## Results for films with (001) faces: mean nearest-neighbour distance and work function

The mean nearest-neighbour distance and work function of 13 films with (001) faces follow, all computed in the unnamed code with PBEsol.

| crystal | crystal structure | film | mean nearest-neighbour distance (Å) | work function (eV) |
|---|---|---|---|---|
| YC2(001) | I4/mmm | 9.2 Å | 1.6535 | 4.505 |
| Th3Zr2N5(001) | – | 13 Å, Zr at the surface | 2.3088 | 2.937 |
| Fe3Co2(001) | I4/mmm | 21.1 Å | 2.4140 | 4.070 |
| ThN(001) | – | 13 Å, Th at the surface | 2.4936 | 1.778 |
| Sc3Ti2As5(001) | – | 14 Å, Ti at the surface | 2.5803 | 4.137 |
| LuYS2(001) | – | 11 Å, Lu at the surface | 2.6421 | 2.538 |
| ScAs(001) | – | 14 Å, Sc at the surface | 2.6708 | 4.360 |
| YS(001) | – | 11 Å, Y at the surface | 2.6889 | 2.457 |
| GdYS2(001) | – | 11 Å, Gd at the surface | 2.6952 | 2.317 |
| Lu2Sc3As5(001) | – | 14 Å, Lu at the surface | 2.6993 | 4.161 |
| Hf4Ti2Ta9(001) | – | 9 Å, Ti at the surface | 2.7005 | 3.641 |
| Hf2Ta3(001) | C2/m | 5.8 Å | 2.7172 | 3.478 |
| Zr2Hf4Ta9(001) | – | 9 Å, Zr at the surface | 2.7423 | 3.352 |

The work function ranges from 1.778 eV for ThN(001) to 4.505 eV for YC2(001). In this set, mean nearest-neighbour distances do not follow work functions in any clear way.